## Data set: lattice parameter a and density of crystals of space group P-3m1 that contain nitrogen

The data set covers 8 crystals of space group P-3m1 that contain nitrogen. Their lattice parameter a and density are computed values, from PET-OMAD-S+D3(BJ) calculations run in UPET. The column giving mean atomic mass is obtained from each formula and is not an outcome of the calculations.

<table>
<tr><th>crystal</th><th>mean atomic mass (u)</th><th>a (Å)</th><th>density (g/cm³)</th></tr>
<tr><td>AlBN2</td><td>16.5</td><td>2.8648</td><td>2.26</td></tr>
<tr><td>YSc2N3</td><td>36.8</td><td>3.2251</td><td>5.15</td></tr>
<tr><td>Sc2Al3InN6</td><td>30.8</td><td>3.0206</td><td>5.26</td></tr>
<tr><td>Y3Sc2InN6</td><td>46.3</td><td>3.3074</td><td>6.09</td></tr>
<tr><td>Sc2Ga3InN6</td><td>41.5</td><td>3.0918</td><td>6.70</td></tr>
<tr><td>AlIn2N3</td><td>49.8</td><td>3.1194</td><td>7.60</td></tr>
<tr><td>YGaIn4N6</td><td>58.5</td><td>3.2572</td><td>8.05</td></tr>
<tr><td>Hf2SN2</td><td>83.4</td><td>3.5335</td><td>10.18</td></tr>
</table>

Across the set, lattice parameter a ranges from 2.8648 Å for AlBN2 to 3.5335 Å for Hf2SN2. Sorting the table by lattice parameter a shows that the mean atomic mass is mostly higher where the lattice parameter a is larger, though not in every case.

One counter-example is YSc2N3, whose lattice parameter a of 3.2251 Å is larger than the 3.0918 Å of Sc2Ga3InN6. Even so, its mean atomic mass is lower, at 36.8 u compared with 41.5 u. The mean lattice parameter a is 3.0016 Å for the 3 crystals that contain aluminium and 3.2830 Å for those that do not.

Calculations of this kind cannot tell whether every crystal listed here can be made. Some are known only as theoretical structures.